We start with 10 point defects in crystals that contain silicon. Their outward shift of the neighbours, maximum shift of a host atom, defect formation energy and gap between filled and empty levels were calculated with PBE in GPAW, and the table shows the results.

| crystal | crystal structure | defect | mean outward shift of neighbours (Å) | max. shift of a host atom (Å) | defect formation energy (eV) | gap between filled and empty levels (eV) |
|---|---|---|---|---|---|---|
| SiGeS4 | I-4 | Si vacancy, cell of 29 atoms | -0.533 | 0.9 | 3.53 | 1.97 |
| Si13Ge3 | Pm | Ge-on-Si antisite (site 12 of 13), cell of 32 atoms | 0.037 | 0.0 | -0.04 | 0.56 |
| Si2Ge | I-4m2 | Ge-on-Si antisite (next to 4 Si), cell of 30 atoms | 0.045 | 0.0 | -0.02 | 0.58 |
| Si5Ge7 | Cm | Ge vacancy (site 7 of 7), cell of 23 atoms | -0.164 | 0.3 | 2.38 | 0.00 |
| SiGe5 | Imm2 | Ge vacancy (next to 2 Ge and 2 Si), cell of 29 atoms | -0.270 | 0.4 | 2.98 | 0.00 |
| Si3Ge5 | Cm | Si-on-Ge antisite (site 4 of 10), cell of 32 atoms | -0.038 | 0.0 | -0.10 | 0.07 |
| Si4Ge | Imma | Si-on-Ge antisite, cell of 30 atoms | -0.042 | 0.0 | -0.09 | 0.52 |
| SiC | P6_3mc | Si vacancy (site 1 of 3), cell of 47 atoms | 0.261 | 0.3 | 6.27 | 0.43 |
| Si7Ge2C3 | Cm | C vacancy (site 2 of 3), cell of 35 atoms | -0.094 | 0.5 | 0.33 | 0.00 |
| Si3Ge2C5 | P3m1 | C-on-Ge antisite (site 1 of 2), cell of 40 atoms | -0.270 | 0.3 | 2.37 | 1.61 |

We looked for a connection between maximum shift of a host atom and gap between filled and empty levels in these data but found none that is clear.